**Results for crystals of space group Cmcm: density, formation energy and minimum direct gap**

Calculations with PBEsol in VASP 6.6.1 gave the density, formation energy and minimum direct gap of the 7 crystals of space group Cmcm shown below. Unlike the other columns, the mean atomic mass requires no calculation, only the formula.

```
crystal  density (g/cm³)  mean atomic mass (u)  formation energy (eV/atom)  minimum direct gap (eV)
Y2HfO5               6.0                  54.5                       -3.67                     4.37
Li4GeO4              3.2                  18.3                       -2.07                     4.22
NaHO                 2.1                  13.3                       -1.37                     2.98
MgTi2O5              3.7                  25.0                       -3.11                     2.84
CuH2ClO              3.4                  23.4                       -0.74                     1.48
Nb3N5                5.7                  43.6                       -1.03                     1.00
Ag2AuI3              7.9                 132.2                       -0.23                     0.18
```

At the two ends of the range in formation energy stand Ag2AuI3, with -0.23 eV/atom, and Y2HfO5, with -3.67 eV/atom. Where the formation energy is higher, the minimum direct gap is mostly smaller. Li4GeO4 and MgTi2O5 depart from this. Li4GeO4 has the higher formation energy (-2.07 eV/atom against -3.11 eV/atom), yet its minimum direct gap is larger (4.22 eV against 2.84 eV).